# Calculated density, formation energy and mean nearest-neighbour distance across crystals that contain calcium

For 16 crystals that contain calcium, we calculate the density, formation energy and mean nearest-neighbour distance with PET-OMat-S, running the calculations in UPET, and collect the results in the table below. We take the mean atomic mass straight from each formula rather than from the calculations.

\begin{tabular}{lrrrrr}
\hline
crystal & structure & mean atomic mass (u) & density (g/cm³) & formation energy (eV/atom) & mean nearest-neighbour distance (Å) \\
\hline
CaH2 & rutile & 14.03 & 1.47 & -0.468 & 2.2492 \\
SrCa & P4/mmm & 63.85 & 2.20 & 0.018 & 4.0815 \\
CaC2 & P-1 & 21.37 & 2.21 & -0.078 & 1.6973 \\
CaLiMg3B3N6 & R-3m & 16.89 & 2.58 & -0.930 & 1.6897 \\
Ca3SnH2 & Cmcm & 40.16 & 3.01 & -0.637 & 2.4241 \\
Rb2CaSnBr6 & P4/mmm & 80.91 & 3.41 & -1.683 & 3.1262 \\
Ca2ZnN2 & I4/mmm & 34.71 & 3.52 & -0.758 & 2.0664 \\
Ca2MgZnI2N2 & Cmm2 & 56.46 & 3.69 & -0.767 & 2.3051 \\
CaSn & Cmcm & 79.39 & 4.28 & -0.657 & 3.1009 \\
CaLaNi2S6 & Fm-3m & 48.87 & 4.35 & -0.856 & 2.4559 \\
CaZnTe2 & P-31m & 90.16 & 5.14 & -0.808 & 3.0383 \\
Sr2CaMgCu4Sb4 & C2/m & 81.74 & 5.71 & -0.538 & 2.7907 \\
Ca2AuGe & Amm2 & 87.44 & 5.77 & -0.666 & 3.0073 \\
Ca2AuN & Cmcm & 72.78 & 5.99 & -0.839 & 2.5252 \\
CaMnPb2 & I4/mmm & 127.35 & 7.75 & -0.036 & 3.0864 \\
CaZrPt4 & F-43m & 151.94 & 13.83 & -0.833 & 2.8373 \\
\hline
\end{tabular}

The highest formation energy belongs to SrCa (0.018 eV/atom) and the lowest to Rb2CaSnBr6 (-1.683 eV/atom). The densities scatter without a clear trend when we order the crystals by formation energy. Similar formation energies do not guarantee similar densities. Ca2AuN has -0.839 eV/atom and 5.99 g/cm³, while CaZrPt4 has -0.833 eV/atom and 13.83 g/cm³. On average, the formation energy comes to -0.992 eV/atom for the 3 crystals that contain tin and to -0.581 eV/atom for the rest.